**Crystals of space group P-4m2 that contain antimony: band gap, lattice parameter a and density**

The table below lists band gap, lattice parameter a and density for 6 crystals of space group P-4m2 that contain antimony. These are calculated values, obtained with RPBE using GPAW 26.7.0. Keep in mind that the average atomic mass is simply worked out from the formula and involves no calculation of the crystal.

```
crystal,band gap (eV),mean atomic mass (u),a (Å),density (g/cm³)
B2SbAs,0.891,54.58,3.586,5.5
AlSbP2,0.000,52.67,4.066,3.4
Al2SbAs,0.751,62.66,4.260,3.8
Ga2SbAs,0.000,84.03,4.283,5.0
GaAlSb2,0.316,85.06,4.441,4.6
In2SbAs,0.000,106.58,4.573,5.2
```

The mean atomic mass and the lattice parameter a broadly move together here. A higher mean atomic mass usually means a larger lattice parameter a, though not in every case. B2SbAs goes against this. Its mean atomic mass is higher than that of AlSbP2 (54.58 u against 52.67 u), yet its lattice parameter a is smaller (3.586 Å against 4.066 Å).